### Results for crystals with the bcc structure: Young's modulus, lattice parameter a and bulk modulus

The values in this table were calculated, not taken from elsewhere: Young's modulus, lattice parameter a and bulk modulus for 7 crystals with the bcc structure, from r2SCAN runs in the unnamed plane-wave code.

<table>
<tr><th>crystal</th><th>Young's modulus (GPa)</th><th>a (Å)</th><th>bulk modulus (GPa)</th></tr>
<tr><td>Li</td><td>11.57</td><td>3.48</td><td>13.06</td></tr>
<tr><td>Ti</td><td>32.60</td><td>3.25</td><td>100.83</td></tr>
<tr><td>Sc</td><td>38.30</td><td>3.69</td><td>54.88</td></tr>
<tr><td>Sb</td><td>63.53</td><td>3.78</td><td>64.87</td></tr>
<tr><td>Nb</td><td>78.45</td><td>3.30</td><td>174.73</td></tr>
<tr><td>Mn</td><td>256.59</td><td>2.78</td><td>306.29</td></tr>
<tr><td>Cr</td><td>361.59</td><td>2.83</td><td>279.32</td></tr>
</table>

Crystals with a higher bulk modulus mostly had a higher Young's modulus as well. One exception was Ti: its bulk modulus was higher than that of Sc (100.83 GPa against 54.88 GPa), yet its Young's modulus was lower (32.60 GPa against 38.30 GPa). In terms of Young's modulus, Cr was at the top with 361.59 GPa and Li at the bottom with 11.57 GPa.